In the following table you will find 10 crystals of three elements together with their formation energy, elastic constant C12 and elastic constant C11. All of these numbers were calculated with MACE-MPA-0 in MACE 0.3.16.

```
crystal            formation energy (eV/atom)  C12 (GPa)  C11 (GPa)
LiMg2Ga (Heusler)                     −0.1755         29       39.0
MgZnTe2 (R3m)                         −0.6856         29       65.3
InCu3O2 (R-3m)                        −0.5309         50       59.5
FeMo4Se8 (F-43m)                      −0.4897         58      138.0
Ga2Ge2O7 (Fd-3m)                      −1.6803         71      391.8
CaSnO2 (R3m)                          −2.0445         81       92.5
ZrSi4C5 (R3m)                         −0.0934        124      318.9
ZnCo2Sn (P4/mmm)                       0.0439        130      196.1
TiCo4W (F-43m)                        −0.1181        163      299.8
Sc2CuO4 (I4/mmm)                      −2.6644        189      329.2
```

On the whole, the elastic constant C11 is higher where the elastic constant C12 is higher, though not in every case. The tendency does not hold for ZnCo2Sn and Ga2Ge2O7. The elastic constant C12 of ZnCo2Sn is 130 GPa and that of Ga2Ge2O7 is 71 GPa, but the elastic constant C11 of ZnCo2Sn, 196.1 GPa, is lower than the 391.8 GPa of Ga2Ge2O7.